Formation energy and Fermi velocity for crystals of space group P4/mmm

Listed below are 17 crystals of space group P4/mmm with their formation energy and Fermi velocity. All values were calculated with PBEsol, using Quantum ESPRESSO.

```
crystal	formation energy (eV/atom)	mean Fermi velocity (×10⁵ m/s)
MgTi	0.233	3.13
ZnNiRu2	0.205	3.12
Co2RhRu	0.153	3.60
In2CoCu	0.112	5.79
CoW	0.034	5.26
CsK	0.003	4.91
TaAlC2	-0.139	4.99
TiCuRu2	-0.173	2.85
Hg2Pd	-0.185	7.43
V2MnCo	-0.187	2.55
InAu2Pd	-0.300	7.07
NbAlCo2	-0.352	3.93
ScNbGa2	-0.442	2.98
ZrVC2	-0.511	4.07
TaAlRu2	-0.649	4.86
ZrCrN2	-1.180	5.78
HfCrN2	-1.241	6.07
```

The formation energy ranges from −1.241 eV/atom for HfCrN2 to 0.233 eV/atom for MgTi. There is no clear relation between the Fermi velocity and the formation energy in this table. For CsK and TaAlRu2 the Fermi velocity is nearly equal, 4.91 ×10⁵ m/s against 4.86 ×10⁵ m/s, whilst the formation energy is 0.003 eV/atom against −0.649 eV/atom.